For 13 films that contain hafnium, electron affinity and mean nearest-neighbour distance were calculated with PBE using GPAW 26.7.0. The results are given below.

| crystal | crystal structure | film | electron affinity (eV) | mean nearest-neighbour distance (Å) |
|---|---|---|---|---|
| HfSiO4(110) | F-43m | 5.9 Å | 3.16 | 1.702 |
| HfGeO4(100) | Cmmm | 13.1 Å | 6.85 | 1.929 |
| ZrHf3O8(010) | Cmmm | 6.9 Å | 3.67 | 2.003 |
| ZrHfO4(010) | Cmmm | 6.9 Å | 3.76 | 2.004 |
| HfSnO4(010) | Pnc2 | 9.8 Å | 5.29 | 2.023 |
| HfNF(001) | P-1 | 5.3 Å | 2.90 | 2.030 |
| HfC(110) | zinc blende | 3.6 Å | 3.15 | 2.072 |
| HfO2(001) | I4_1/amd | 13.2 Å | 2.35 | 2.079 |
| Sr2HfSnO6(100) | I4/m | 11.5 Å | 3.33 | 2.137 |
| HfTiS4(010) | Pc | 11.9 Å | 5.45 | 2.403 |
| HfPtGe2(100) | Pmn2_1 | 3.9 Å | 4.07 | 2.557 |
| HfSiTe4(110) | Cmc2_1 | 3.8 Å | 3.67 | 2.634 |
| HfGeTe4(110) | Cmc2_1 | 11.5 Å | 4.24 | 2.742 |

In this set of crystals, mean nearest-neighbour distance shows no clear dependence on electron affinity. Mean nearest-neighbour distance ranges from 1.702 Å for HfSiO4(110) to 2.742 Å for HfGeTe4(110).